## Calculated density and volume per atom of crystals that contain nickel

The density and volume per atom reported here for 10 crystals that contain nickel are calculated values. I obtained them with PBEsol, as implemented in the unnamed plane-wave code, and list them in the table. The mean atomic mass column requires no calculation, as it is determined by the formula of each crystal.

```
crystal       structure  density (g/cm³)  volume per atom (Å³)  mean atomic mass (u)
Fe4CoNiPt2           Cm           12.478                12.163                 91.40
Ta3NiSi4             Pm           10.304                14.381                 89.24
NiPt2RuSi4           Pm            9.971                13.787                 82.78
Co3Ni4Sn4          P3m1            9.517                14.060                 80.58
Al2Ni12BiSb        Fmm2            9.486                11.915                 68.06
Ti2NiPtSi2       Pmn2_1            8.185                13.717                 67.61
NiGe          CsCl type            8.680                12.561                 65.66
Ni3Ge        Cu3Au type            9.430                10.949                 62.18
Fe2CoNi2           I4mm            8.761                10.917                 57.60
Ni2BC                Cc            7.332                 7.939                 35.05
```

On the whole, the mean atomic mass rises with the volume per atom: where the volume per atom is larger, the mean atomic mass is mostly higher too. The trend breaks down for Co3Ni4Sn4 relative to Fe4CoNiPt2. Its volume per atom is larger, at 14.060 Å³ against 12.163 Å³, but its mean atomic mass is lower, at 80.58 u against 91.40 u. These calculations leave open whether each crystal can be made. Some of the structures exist only on paper.